## Mean nearest-neighbour distance and maximum zone-centre phonon frequency without LO shift in a set of crystals of three elements

Here we look at 11 crystals of three elements. Their mean nearest-neighbour distance and maximum zone-centre phonon frequency without LO shift were calculated with PBEsol, using VASP, and are given in the table.

| crystal | structure | mean nearest-neighbour distance (Å) | max. phonon at Γ, no LO shift (cm⁻¹) |
|---|---|---|---|
| LuTaO4 | P2/c | 1.9665 | 806.9 |
| Y2Ga3N5 | I4/mmm | 2.0308 | 780.2 |
| LuGaO3 | Imm2 | 1.9908 | 762.0 |
| Sc5InN6 | P2/m | 2.2272 | 636.3 |
| FePdSi4 | R-3m | 2.3054 | 400.1 |
| HfCo2Si | P4/mmm | 2.4590 | 356.0 |
| LuPtSi | Pnma | 2.6093 | 355.2 |
| Ga4InAs5 | I-4 | 2.4708 | 254.4 |
| MgAuSb | half-Heusler | 2.7934 | 198.1 |
| KLiTe2 | P6_3/mmc | 3.0186 | 195.1 |
| Hg5Te3Se2 | I-4m2 | 2.7381 | 153.8 |

Of all the crystals in the table, LuTaO4 has the highest maximum zone-centre phonon frequency without LO shift (806.9 cm⁻¹) and Hg5Te3Se2 the lowest (153.8 cm⁻¹). Most of the time, the crystals whose mean nearest-neighbour distance is larger are the ones whose maximum zone-centre phonon frequency without LO shift is lower. This does not hold for Y2Ga3N5 and LuGaO3, though: the mean nearest-neighbour distance of Y2Ga3N5 is larger (2.0308 Å compared with 1.9908 Å), yet its maximum zone-centre phonon frequency without LO shift is higher than that of LuGaO3 (780.2 cm⁻¹ compared with 762.0 cm⁻¹). For the 3 crystals in the table that contain lutetium, the mean maximum zone-centre phonon frequency without LO shift comes to 641.4 cm⁻¹. For all the others it is 371.8 cm⁻¹.